Calculated minimum direct gaps for crystals that contain lithium

We calculate the minimum direct gaps of 17 crystals that contain lithium with LAK in VASP and collect the values in the table below. Before these calculations, PBE relaxes the crystal structures. We obtain the mean atomic mass from the formula, not from the calculations.

```
crystal             minimum direct gap (eV)  mean atomic mass (u)
Li4H3ClO3 (P2_1/m)                      5.1                    10
Li4H3BrO3 (P2_1/m)                      5.0                    14
LiBF4 (Cmcm)                            8.8                    16
LiSi2N3 (Cmc2_1)                        6.6                    18
Li4H3IO3 (P2_1/m)                       4.8                    19
LiScF4 (R-3m)                           6.7                    21
Li8PbO6 (R-3)                           3.1                    24
Li2Zn2AsP (R3m)                         2.0                    42
Li2As3 (C2/m)                           1.0                    48
NaLiTa2O6 (R32)                         3.7                    49
Ba2LiReO6 (Fm-3m)                       2.3                    56
NaLiCu2Te2 (P-3m1)                      1.5                    69
KLiCu2Te2 (P-3m1)                       1.3                    71
Li2TaNbSe6 (R3)                         0.7                    76
LiTlBr2 (P4/mmm)                        2.6                    93
BaLi2I4 (P-42m)                         4.1                    94
Li2HgI4 (P-42m)                         2.1                   103
```

The table shows a tendency for the mean atomic mass to decrease as the minimum direct gap increases. BaLi2I4 and Li2As3 go against this tendency: BaLi2I4 has the larger minimum direct gap (4.1 eV against 1.0 eV), yet its mean atomic mass is higher (94 u against 48 u). The minimum direct gap decreases steadily along Li4H3ClO3 5.1 eV, Li4H3BrO3 5.0 eV, Li4H3IO3 4.8 eV, where only one element moves down its group.